Table of calculated effective electron mass, refractive index and band gap: crystals that contain chlorine

The table reports effective electron mass, refractive index and band gap for 9 crystals that contain chlorine. These values were not measured but calculated, with r2SCAN in the unnamed plane-wave code. The geometries used here had been obtained beforehand by relaxation with PBEsol. Unlike the other quantities, the mean atomic mass was not calculated but derived from the formula.

```
crystal,mean atomic mass (u),electron mass (mₑ),long-wavelength refractive index,band gap (eV)
Cs2GePbCl6 (Fm-3m),75.8,0.222,2.120,1.55
NaAgCl2 (Pmmm),50.4,0.379,1.833,2.47
NaAgCl2 (Pmmn),50.4,0.365,1.825,2.82
NaAgCl2 (P4/mmm),50.4,0.322,1.879,1.93
NaLiAg2Cl4 (Pmm2),48.4,0.395,1.864,2.64
LiAgCl2 (Pmmn),46.4,0.418,1.912,2.79
Na2Li2AgBr2Cl3 (Imm2),43.4,0.449,1.757,3.63
Li4AgBr2Cl3 (Immm),40.2,0.533,1.827,3.59
Ca2ClF3 (R3m),28.8,0.620,1.548,6.71
```

Values of the refractive index range from 1.548 for Ca2ClF3 to 2.120 for Cs2GePbCl6. Across the table, a larger band gap mostly coincides with a lower refractive index. An exception to this tendency is provided by LiAgCl2 and NaAgCl2 (Pmmm): LiAgCl2 has the larger band gap of the two (2.79 eV against 2.47 eV), yet its refractive index (1.912) is higher than that of NaAgCl2 (Pmmm) (1.833). Whether all of these crystals can be made is not shown by calculations of this kind, and several exist only on paper.